### Computed minimum direct gap, ionisation energy and electron affinity, films with (100) faces that contain sulfur

This table holds minimum direct gap, ionisation energy and electron affinity of 6 films with (100) faces that contain sulfur, each computed with PBEsol using SIESTA. Structures were relaxed beforehand with r2SCAN.

```
crystal,crystal structure,film,minimum direct gap (eV),ionisation energy (eV),electron affinity (eV)
Pb2SeS(100),P4/nmm,6.4 Å,1.2,4.544,3.8
CdBiS2Br(100),C2/m,13.3 Å,0.9,5.030,4.2
Lu4S5O(100),C2,19.6 Å,2.4,5.369,3.1
Li2GePbS4(100),I-42m,13.0 Å,2.0,6.062,4.2
Cu2GeS3(100),Imm2,7.5 Å,0.3,5.282,5.0
CaSO4(100),Cmcm,3.5 Å,5.5,6.926,1.5
```

In most cases a larger electron affinity comes with a smaller minimum direct gap. Not every pair follows this. For Li2GePbS4(100) the electron affinity is 4.2 eV, for Pb2SeS(100) it is 3.8 eV, yet the minimum direct gap of Li2GePbS4(100), at 2.0 eV, is larger than the 1.2 eV of Pb2SeS(100). The minimum direct gap spans 0.3 eV (Cu2GeS3(100)) to 5.5 eV (CaSO4(100)).